Elastic constant C12 and minimum optical phonon frequency for a set of crystals that contain silicon

The table below lists the elastic constant C12 and minimum optical phonon frequency of 13 crystals that contain silicon, calculated with LDA in VASP.

| crystal | structure | C12 (GPa) | min. optical phonon at Γ (cm⁻¹) |
|---|---|---|---|
| SiGeS4 | P-4m2 | -1.07 | 45 |
| SiO2 | P4_12_12 | 6.04 | 45 |
| SiGe9 | I-4m2 | 21.57 | 59 |
| Si2Ge3Sn | I-4m2 | 25.18 | 58 |
| Si3Ge | P-4m2 | 32.18 | 119 |
| SiGe | R-3m | 46.84 | 76 |
| Cd2Si | antifluorite | 59.25 | 106 |
| TiSiC2 | P-4m2 | 62.68 | 138 |
| TiSi3C4 | P3m1 | 116.00 | 122 |
| TiSiC2 | P3m1 | 139.10 | 204 |
| NiPdSi | half-Heusler | 176.04 | 217 |
| SiPbO3 | cubic perovskite | 188.77 | 150 |
| CoNiSiGe | P4mm | 216.96 | 162 |

Where the minimum optical phonon frequency is higher, the elastic constant C12 is mostly higher as well. TiSiC2 (P3m1) goes against this trend. Its minimum optical phonon frequency is higher than that of SiPbO3, 204 cm⁻¹ against 150 cm⁻¹. Yet its elastic constant C12 is lower, 139.10 GPa against 188.77 GPa. NiPdSi and CoNiSiGe form a further exception. The minimum optical phonon frequency of NiPdSi is higher (217 cm⁻¹ versus 162 cm⁻¹), while its elastic constant C12 (176.04 GPa) is lower than that of CoNiSiGe (216.96 GPa). The elastic constant C12 ranges from -1.07 GPa for SiGeS4 to 216.96 GPa for CoNiSiGe.